# Calculated formation energy, elastic constant C33 and elastic constant C13 of crystals of space group P4/mbm

Scope: 18 crystals of space group P4/mbm. Quantities: formation energy, elastic constant C33 and elastic constant C13. Method: PET-MAD-S 1.6, run in UPET.

| crystal | formation energy (eV/atom) | C33 (GPa) | C13 (GPa) |
|---|---|---|---|
| Cs2IF | -2.320 | 34.69 | 6 |
| KBaI3 | -1.981 | 38.84 | 5 |
| KCaI3 | -1.917 | 40.74 | 9 |
| Rb3SiH7 | -0.219 | 43.44 | 8 |
| Th3Al2 | -0.317 | 52.28 | 57 |
| NaAsTe2 | -0.193 | 56.48 | 10 |
| CsAsTe2 | -0.362 | 58.95 | 8 |
| Na3SiH7 | -0.136 | 59.34 | 16 |
| RbAsTe2 | -0.338 | 59.65 | 8 |
| KAsTe2 | -0.331 | 61.06 | 7 |
| LiSc2Ga2 | -0.518 | 94.14 | 62 |
| La2Pd2Bi | -1.009 | 105.61 | 47 |
| Y2MgSb2 | -0.948 | 108.69 | 39 |
| LaB2C2 | -0.569 | 176.88 | 44 |
| YB2C2 | -0.591 | 192.91 | 72 |
| TiNb2Si2 | -0.804 | 288.55 | 90 |
| V2Al5 | -0.226 | 316.86 | 38 |
| TiTa2Si2 | -0.718 | 335.11 | 87 |

Of all entries, TiTa2Si2 has the highest elastic constant C33 (335.11 GPa). The lowest belongs to Cs2IF (34.69 GPa). Sorting by elastic constant C13 shows a tendency: a higher elastic constant C13 is usually paired with a higher elastic constant C33. The tendency does not hold for Th3Al2 and KAsTe2. Although Th3Al2 has the higher elastic constant C13, 57 GPa against 7 GPa, its elastic constant C33 of 52.28 GPa is lower than the 61.06 GPa of KAsTe2. The 3 crystals that contain iodine have a mean elastic constant C33 of 38.09 GPa. The others average 134.00 GPa.